For 11 point defects in crystals that contain iron we calculated the maximum atomic spin moment and defect formation energy with PBE in VASP, and the results are in the table below.

| crystal | crystal structure | defect | max. spin moment of an atom (μB) | defect formation energy (eV) |
|---|---|---|---|---|
| V2MnFeO7 | C2 | O vacancy (site 4 of 4), cell of 32 atoms | 4.286 | 3.962 |
| ScFe2BiO6 | R3 | Sc-on-Fe antisite (3-fold site), cell of 40 atoms | 3.795 | −5.264 |
| LuVFeO4 | R3m | O vacancy (next to 3 Lu and 1 V), cell of 27 atoms | 3.579 | 6.218 |
| Fe2Ni2CuAu | Pm | Cu-on-Ni antisite (next to 2 Au, 1 Cu, 3 Fe and 6 Ni), cell of 36 atoms | 2.682 | 0.192 |
| Fe2As | P4/nmm | As-on-Fe antisite (9-fold site), cell of 24 atoms | 2.545 | 0.945 |
| Fe7Co | Im-3m | Fe-on-Co antisite, cell of 32 atoms | 2.426 | 0.050 |
| La2FeCoSi2 | P-4m2 | Fe-on-Si antisite, cell of 24 atoms | 2.414 | 2.704 |
| Mn3Fe3Ge2 | Amm2 | C interstitial, cell of 33 atoms | 2.034 | 0.109 |
| AlFe6AsN2 | I-42m | Al-on-Fe antisite (13-fold site), cell of 40 atoms | 1.742 | 0.679 |
| Fe | I4/mmm | H interstitial, cell of 33 atoms | 1.697 | 0.186 |
| Fe2O3 | R-3c | H interstitial, cell of 41 atoms | 0.963 | 0.813 |

In terms of maximum atomic spin moment, the H interstitial in Fe2O3 sits at the low end with 0.963 μB and the O vacancy in V2MnFeO7 at the high end with 4.286 μB. We see no clear connection between the maximum atomic spin moment and the defect formation energy here. If we split the table, the 4 crystals that contain oxygen average 3.156 μB in maximum atomic spin moment, and the remaining ones 2.220 μB.